Table of mean nearest-neighbour distance and band gap for crystals that contain tin

The mean nearest-neighbour distance and band gap shown here for 8 crystals that contain tin come from PBEsol calculations run in VASP 6.6.1.

\begin{tabular}{lrrr}
\hline
crystal & structure & mean nearest-neighbour distance (Å) & band gap (eV) \\
\hline
Mg2SiSnN4 & Aem2 & 1.86 & 1.45 \\
SiSn6O8 & F-43m & 1.95 & 1.29 \\
TiSnO3 & cubic perovskite & 2.11 & 0.98 \\
SnS2 & I4/mcm & 2.38 & 0.00 \\
Si4Ge5Sn & I-4 & 2.42 & 0.48 \\
Zn2Sn2SbAs3 & C2 & 2.52 & 0.00 \\
SnPbPCl & P2/m & 2.87 & 0.00 \\
SnTe2 & CdI2 type & 3.03 & 0.00 \\
\hline
\end{tabular}

The band gap and the mean nearest-neighbour distance mostly move in opposite directions, so a larger band gap usually means a smaller mean nearest-neighbour distance. Si4Ge5Sn doesn't follow this tendency: its band gap is larger than that of SnS2 (0.48 eV against 0.00 eV), yet its mean nearest-neighbour distance is larger (2.42 Å against 2.38 Å). The 3 crystals that contain silicon have a mean band gap of 1.07 eV, the others one of 0.20 eV.